The following table gives calculated values for 14 point defects in crystals that contain magnesium: the gap between filled and empty levels and maximum atomic spin moment, obtained with PBE0@PBE in GPAW. All crystal structures had first been relaxed with PBE, and the calculations start from these.

| crystal | crystal structure | defect | gap between filled and empty levels (eV) | max. spin moment of an atom (μB) |
|---|---|---|---|---|
| CaMgH4 | P2_1/m | H vacancy (site 3 of 4), cell of 23 atoms | 1.8 | 0.056 |
| Mg2SiGeN4 | Pc | Bi-doped, cell of 32 atoms | 1.6 | 0.114 |
| MgCdPCl | I2_12_12_1 | Ge-doped, cell of 32 atoms | 1.9 | 0.135 |
| Mg2C2S3O3 | C2 | N-doped, cell of 30 atoms | 2.1 | 0.189 |
| MgZnSi2N4 | P2_1 | 12.5% C | 2.2 | 0.204 |
| MgZnSeS | Pmm2 | As-doped, cell of 32 atoms | 1.9 | 0.244 |
| MgZnO2 | Cm | 8.33% N | 2.6 | 0.255 |
| MgGeO3 | C2/c | 25% Li | 2.2 | 0.256 |
| Mg2Zr3O8 | P6_3mc | La-doped, cell of 26 atoms | 2.5 | 0.262 |
| MgGa2O4 | spinel | Mg vacancy, cell of 27 atoms | 1.9 | 0.286 |
| Mg2B2O5 | P-1 | 10% N | 3.3 | 0.301 |
| MgZnF4 | P-42_1m | Sb-doped, cell of 24 atoms | 2.2 | 0.326 |
| MgF2 | P4_2/mnm | S-doped, +1.5% biaxial strain in the (001) plane, cell of 24 atoms | 3.4 | 0.461 |
| CaMgC4 | Cm | C vacancy (site 4 of 4), cell of 23 atoms | 2.3 | 0.468 |

There is a general trend in the table. When the maximum atomic spin moment is larger, the gap between filled and empty levels is in most cases larger as well. The trend does not hold for the Mg vacancy in MgGa2O4 and MgZnSi2N4 with 12.5% C. Although the Mg vacancy in MgGa2O4 has the larger maximum atomic spin moment, 0.286 μB compared with 0.204 μB, its gap between filled and empty levels of 1.9 eV is smaller than that of MgZnSi2N4 with 12.5% C, 2.2 eV.

Likewise, the tendency does not hold for Sb-doped MgZnF4 and MgZnO2 with 8.33% N. Sb-doped MgZnF4 has the larger maximum atomic spin moment of the two (0.326 μB, while MgZnO2 with 8.33% N has 0.255 μB), and yet its gap between filled and empty levels (2.2 eV) is smaller than that of MgZnO2 with 8.33% N (2.6 eV). The maximum atomic spin moment of S-doped MgF2 (0.461 μB) is close to that of the C vacancy in CaMgC4 (0.468 μB). Their gap between filled and empty levels, however, differs clearly, at 3.4 eV against 2.3 eV. The gap between filled and empty levels ranges from 1.6 eV for Bi-doped Mg2SiGeN4 to 3.4 eV for S-doped MgF2.